Collected below are the band gap and surface energy of 9 films with (11-20) faces, obtained from PBE calculations carried out with Quantum ESPRESSO.

```
crystal,crystal structure,film,band gap (eV),surface energy (J/m²)
K5BrCl4(11-20),R-3m,9.1 Å,4.045,0.239
BeTe(11-20),wurtzite,16.0 Å,2.172,0.368
GaAlAs2(11-20),R3m,6.1 Å,0.350,0.677
TiSiC2(11-20),P3m1,4.8 Å,0.000,2.099
SrGe2(11-20),CdI2 type,10.5 Å,0.000,0.584
Ag(11-20),hcp,5.9 Å,0.000,0.899
Ti2AlN(11-20),P6_3/mmc,7.5 Å,0.000,2.225
LuSi2(11-20),P6/mmm,8.2 Å,0.000,0.592
InCuAgPd(11-20),P3m1,6.1 Å,0.000,0.729
```

- The highest surface energy in the table, 2.225 J/m², belongs to Ti2AlN(11-20), whereas K5BrCl4(11-20) has the lowest, 0.239 J/m².
- Where the surface energy is higher, the band gap is usually smaller.
- A comparison of GaAlAs2(11-20) with SrGe2(11-20) runs the other way. With 0.677 J/m² against 0.584 J/m², the surface energy of GaAlAs2(11-20) is higher, while its band gap, 0.350 eV against 0.000 eV, is larger.